# Overview of effective electron mass and band gap for crystals that contain arsenic

The table below lists the effective electron mass and band gap of 6 crystals that contain arsenic, all calculated with r2SCAN in VASP. The structures used here come from an earlier relaxation with PBE+D3(BJ).

| crystal | electron mass (mₑ) | band gap (eV) |
|---|---|---|
| ZrAsBr (P3m1) | 0.87 | 1.58 |
| GaB3AsN3 (Cm) | 0.79 | 0.60 |
| BiAsF10 (P4/m) | 1.23 | 2.71 |
| MoAsF (R3m) | 0.83 | 1.29 |
| AsPI4N2 (Cm) | 1.31 | 1.47 |
| Sb2AsPO8 (Pm) | 0.78 | 3.41 |

There is no clear pattern linking the effective electron mass to the band gap in this table. AsPI4N2 comes out with the largest effective electron mass, at 1.31 mₑ, while Sb2AsPO8 has the smallest effective electron mass, at 0.78 mₑ. Calculations like these don't tell us whether all of these crystals can actually be made, and some of them exist only on paper.